Calculations with PBE in Quantum ESPRESSO 7.5 supplied the change in volume per atom, density of states near the Fermi level and distance to the site's neighbours of the 7 point defects in crystals that contain gold shown in the table.

| crystal | crystal structure | defect | change in volume (%) | DOS within 0.4 eV of the Fermi level (states/eV per atom) | mean distance to neighbours (Å) |
|---|---|---|---|---|---|
| InAu | P4/mmm | Hg-doped, cell of 32 atoms | 1.32 | 0.3 | 3.1347 |
| Zr2Au | I4/mmm | Cd-doped, cell of 27 atoms | 0.58 | 0.7 | 3.0880 |
| Tl2Au | I4/mcm | 6.25% Pb | -0.11 | 0.4 | 3.5752 |
| Nb3Au | Pm-3n | Li-doped, cell of 32 atoms | -0.52 | 1.1 | 2.8715 |
| Au3Pt3Mo2 | P4mm | 16.7% Zn | -1.06 | 1.5 | 2.8483 |
| Au | fcc | Co-doped, cell of 27 atoms | -1.10 | 0.5 | 2.8798 |
| LiCuAu | Imma | 25% Al | -1.36 | 0.3 | 3.0830 |

In most pairs of crystals, the one whose density of states near the Fermi level is higher has the smaller distance to the site's neighbours. Tl2Au with 6.25% Pb has a higher density of states near the Fermi level than LiCuAu with 25% Al (0.4 states/eV per atom against 0.3 states/eV per atom), yet its distance to the site's neighbours is larger, at 3.5752 Å against 3.0830 Å. Of all entries, the largest distance to the site's neighbours belongs to Tl2Au with 6.25% Pb (3.5752 Å) and the smallest distance to the site's neighbours to Au3Pt3Mo2 with 16.7% Zn (2.8483 Å).